Crystals that contain germanium: calculated minimum direct gaps

The table below lists the minimum direct gaps of 15 crystals that contain germanium, calculated with PBEsol in CP2K 2026.2. The mean atomic mass requires no calculation, since it is determined by the formula alone.

\begin{tabular}{lrr}
\hline
crystal & mean atomic mass (u) & minimum direct gap (eV) \\
\hline
Si5GeC6 (P3m1) & 23.8 & 3.197 \\
Mg2TiGeO6 (P4/mmm) & 26.5 & 2.385 \\
TiGe2O6 (C2/c) & 32.1 & 3.086 \\
Na6WGeO8 (P2) & 32.7 & 2.998 \\
TiGeO3 (P4mm) & 33.7 & 2.596 \\
Si5Ge2 (Cm) & 40.8 & 0.581 \\
GeSnO4 (Pmn2\_1) & 42.6 & 0.814 \\
GeTeO4 (Cmmm) & 44.0 & 1.634 \\
Zr2HfGeO8 (Amm2) & 46.8 & 2.523 \\
Ge3Sn3N8 (R-3m) & 49.0 & 0.518 \\
Si5Ge6Sn (P-4m2) & 57.9 & 0.251 \\
Ba2HfGeO6 (P4/mmm) & 62.2 & 1.999 \\
Sr3GeSe (P3m1) & 82.9 & 0.529 \\
Au2GeS3 (Fdd2) & 93.8 & 0.626 \\
HfPtGe (half-Heusler) & 148.7 & 1.449 \\
\hline
\end{tabular}

Among these crystals, Si5GeC6 has the largest minimum direct gap, at 3.197 eV, and Si5Ge6Sn the smallest, at 0.251 eV. The minimum direct gap and the mean atomic mass tend to move in opposite directions: where the minimum direct gap is larger, the mean atomic mass is mostly lower.

One counterexample is Ba2HfGeO6, whose minimum direct gap of 1.999 eV is larger than that of Si5Ge2 (0.581 eV). Its mean atomic mass of 62.2 u is nevertheless higher than the 40.8 u found for Si5Ge2. The trend also fails for HfPtGe relative to Ge3Sn3N8. Although the minimum direct gap of HfPtGe, at 1.449 eV, is larger than the 0.518 eV of Ge3Sn3N8, the mean atomic mass of HfPtGe is higher, with 148.7 u compared with 49.0 u.